Calculated formation energies of crystals of two elements

I calculated the formation energies of 12 crystals of two elements with PBE, running SIESTA, and set out the values in the table below. Unlike the other columns, the mean atomic mass requires no calculation of the kind described here, since it is fixed by the formula.

| crystal | structure | formation energy (eV/atom) | mean atomic mass (u) |
|---|---|---|---|
| AlRh | WC type | -0.771 | 65 |
| MoB2 | P6_3/mmc | -0.477 | 39 |
| TiAl | Pnma | -0.401 | 37 |
| InN | zinc blende | -0.016 | 64 |
| IrH3 | R-3c | 0.078 | 49 |
| SiO2 | P4_12_12 | -2.598 | 20 |
| NbAu3 | Fm-3m | -0.036 | 171 |
| VAl5 | R-3c | -0.181 | 31 |
| Li5Al4 | P-3m1 | -0.201 | 16 |
| Pt3S4 | Fd-3m | -0.374 | 102 |
| ZnO | P4_2/mnm | -1.563 | 41 |
| Hf2S | P6_3/mmc | -1.077 | 130 |

Of the crystals in the table, IrH3 has the highest formation energy, 0.078 eV/atom, and SiO2 the lowest, -2.598 eV/atom. The formation energy gives little indication of the mean atomic mass here. The two do not appear to be related in any clear way.